## On the elastic constant C12, elastic constant C11 and lattice parameter a of crystals of the Cu3Au type

The table below collects the elastic constant C12, elastic constant C11 and lattice parameter a of 6 crystals of the Cu3Au type, all of which were calculated with AM05 in SIESTA 5.4.2.

| crystal | C12 (GPa) | C11 (GPa) | a (Å) |
|---|---|---|---|
| InAg3 | 89.3 | 110.2 | 4.169 |
| Ni3Au | 180.6 | 257.2 | 3.632 |
| NaIn3 | 24.2 | 45.5 | 4.648 |
| NaCd3 | 33.4 | 52.5 | 4.443 |
| NaPb3 | 27.7 | 42.3 | 4.893 |
| Co3Au | 163.5 | 271.3 | 3.639 |

As a rough tendency, rather than a strict rule, the elastic constant C11 is lower for those crystals whose lattice parameter a is larger. The comparison between Co3Au and Ni3Au does not fit this picture. The lattice parameter a of Co3Au is 3.639 Å, larger than the 3.632 Å of Ni3Au, but the elastic constant C11 of Co3Au is higher, at 271.3 GPa compared with 257.2 GPa. The highest elastic constant C11 in the table is found for Co3Au, namely 271.3 GPa, and the lowest for NaPb3, namely 42.3 GPa.